The following table contains calculated values of minimum direct gap and ionisation energy for 9 films with (010) faces. The calculations were carried out in VASP with PBE.

```
crystal	crystal structure	film	minimum direct gap (eV)	ionisation energy (eV)
SiGe(010)	Imm2	17.8 Å, H-capped	0.93	4.5
GaAlSb2(010)	Pmc2_1	22.7 Å	0.55	4.6
CaF2(010)	Pmc2_1	8.3 Å	5.68	8.0
NaNO2(010)	Imm2	5.5 Å	2.59	6.4
Mg4Te3Se(010)	Cm	4.5 Å	2.94	6.0
BaF2(010)	Pnma	4.1 Å	6.18	7.5
ZrHfO4(010)	Cmmm	6.9 Å	3.66	7.4
Sc2AlIn2N5(010)	Imm2	9.2 Å	1.03	4.2
Si4SeO7(010)	–	9 Å, Se at the surface	0.67	5.7
```

For BaF2(010), the minimum direct gap is largest in the table, at 6.18 eV. For GaAlSb2(010), it is smallest, at 0.55 eV. As a rule, crystals with a larger minimum direct gap are seen to have a higher ionisation energy as well, although there are exceptions. An exception to this tendency is formed by Sc2AlIn2N5(010) and GaAlSb2(010). The minimum direct gap of Sc2AlIn2N5(010) is larger (1.03 eV against 0.55 eV), yet its ionisation energy (4.2 eV) is lower than that of GaAlSb2(010) (4.6 eV).